Calculations with PBE in FLEUR gave the densities of states near the Fermi level shown here. The table contains 12 crystals that contain palladium. Atomic positions and cells were relaxed beforehand with PBEsol. Unlike the other columns, the mean atomic mass is fixed by the formula.

```
crystal             DOS within 0.2 eV of the Fermi level (states/eV per atom)  mean atomic mass (u)
CoPd (CsCl type)                                                         1.55                    83
AlFeCo3Pd3 (P-4m2)                                                       0.89                    72
Pd2IrRuGe2 (P-6m2)                                                       0.72                   109
AuPd (R-3m)                                                              0.63                   152
AlFeCu3Pd3 (P-4m2)                                                       0.59                    74
PdTe2 (CdI2 type)                                                        0.49                   121
PdPt2Si (P2_1/m)                                                         0.44                   131
NiAu2PdSn4 (P-3m1)                                                       0.41                   129
NiCu4PdSn2 (Pmm2)                                                        0.39                    82
NiPd2IrGe2 (P-4m2)                                                       0.37                   102
CaPd5Se (P4/mmm)                                                         0.37                    93
In3NiPd (P3m1)                                                           0.31                   102
```

The largest value of the density of states near the Fermi level is 1.55 states/eV per atom, for CoPd. The smallest is 0.31 states/eV per atom, for In3NiPd. Knowing the density of states near the Fermi level of a crystal here gives no clear hint about its mean atomic mass. For the 4 crystals that contain nickel, the density of states near the Fermi level averages 0.37 states/eV per atom. For all others it averages 0.71 states/eV per atom.